**Results for crystals of space group Cmcm: maximum instantaneous d-shell moment and maximum lasting d-shell moment**

The table below lists the maximum instantaneous d-shell moment and maximum lasting d-shell moment of 9 crystals of space group Cmcm, which I calculated with PBEsol+DMFT in w2dynamics 1.1.5 on the bands of Quantum ESPRESSO 7.5. These values rest on structures that had already been relaxed, using PBEsol rather than the present method. The DMFT results are for the paramagnetic state at 600 K. One column differs from the others: the mean atomic mass is given by the formula, not by the calculations.

```
crystal	mean atomic mass (u)	max. instantaneous moment of a d shell (μB)	max. lasting moment of a d shell (μB)
NdAl2Ni	64	0.980	0.03
GdYCuO4	53	0.791	0.21
MnB	33	2.148	1.07
VZnO3	33	1.590	1.01
VC	31	1.748	0.08
VB	31	1.760	0.05
NiCN2	25	1.788	1.70
MgVO3	25	1.585	1.01
FeCN2	24	3.733	3.69
```

As a rough rule, the larger the maximum instantaneous d-shell moment, the larger the maximum lasting d-shell moment, with some exceptions. Compare VB and MgVO3. The maximum instantaneous d-shell moment is 1.760 μB for VB and 1.585 μB for MgVO3, the maximum lasting d-shell moment 0.05 μB and 1.01 μB. Here the crystal with the larger maximum instantaneous d-shell moment has the smaller maximum lasting d-shell moment, contrary to the trend. With 1.760 μB and 1.788 μB, VB and NiCN2 are almost equal in maximum instantaneous d-shell moment. Their maximum lasting d-shell moment, however, is 0.05 μB and 1.70 μB.